## Computed elastic constant C11, effective hole mass and effective electron mass for a set of crystals that contain lanthanum

The data set covers 7 crystals that contain lanthanum. For each of them the elastic constant C11, effective hole mass and effective electron mass were calculated in VASP with r2SCAN, and the results are listed in the table.

| crystal | C11 (GPa) | hole mass (mₑ) | electron mass (mₑ) |
|---|---|---|---|
| LaTlTe2 (R-3m) | 54.36 | 0.294 | 0.777 |
| LaTlS2 (R-3m) | 81.62 | 0.435 | 1.054 |
| LaTlSe2 (R-3m) | 70.71 | 0.360 | 1.255 |
| LaPtSb (half-Heusler) | 162.10 | 0.069 | 0.029 |
| LaAlO3 (R-3c) | 243.61 | 1.630 | 0.713 |
| LaAlPbO4 (I4mm) | 254.89 | 0.644 | 0.547 |
| LaScO3 (cubic perovskite) | 349.50 | 0.746 | 0.720 |

Of all entries, LaScO3 has the highest elastic constant C11, at 349.50 GPa, while LaTlTe2 has the lowest elastic constant C11, at 54.36 GPa. The elastic constants C11 and effective hole masses in the table broadly rise together, so that a crystal with a higher elastic constant C11 usually also has a larger effective hole mass.

One departure from this trend is LaPtSb: its elastic constant C11 of 162.10 GPa is higher than that of LaTlSe2 (70.71 GPa), yet its effective hole mass, 0.069 mₑ, is smaller than the 0.360 mₑ of LaTlSe2. The elastic constant C11 decreases throughout the series LaTlS2 81.62 GPa, LaTlSe2 70.71 GPa, LaTlTe2 54.36 GPa, in which only one element changes, going down its group. Splitting the table into the 3 crystals that contain oxygen and all others gives mean elastic constants C11 of 282.67 GPa and 92.20 GPa, respectively.